## Crystals of space group C2/m that contain germanium: formation energy and density of states near the Fermi level

Table lists 9 crystals of space group C2/m that contain germanium with formation energy and density of states near the Fermi level, calculated with PBE in VASP. Mean atomic mass is not a calculated result. It follows from the formula.

\begin{tabular}{lrrr}
\hline
crystal & formation energy (eV/atom) & DOS within 0.2 eV of the Fermi level (states/eV per atom) & mean atomic mass (u) \\
\hline
Ge4Sn & 0.0281 & 0.05 & 81.8 \\
Na2GePbS4 & -0.5798 & 0.21 & 56.8 \\
Si4Ge3 & 0.3858 & 0.34 & 47.2 \\
CaLaCu4Ge4 & -0.4668 & 0.33 & 72.4 \\
CoGe & -0.2119 & 0.57 & 65.8 \\
FeGe & -0.1049 & 0.65 & 64.2 \\
CaYAgGe & -0.4946 & 0.63 & 77.4 \\
In3Ge2 & 0.1529 & 0.44 & 97.9 \\
SiGeC & 0.3716 & 0.07 & 37.6 \\
\hline
\end{tabular}

Formation energy versus mean atomic mass: no discernible pattern. The highest formation energy belongs to Si4Ge3 (0.3858 eV/atom) and the lowest to Na2GePbS4 (-0.5798 eV/atom).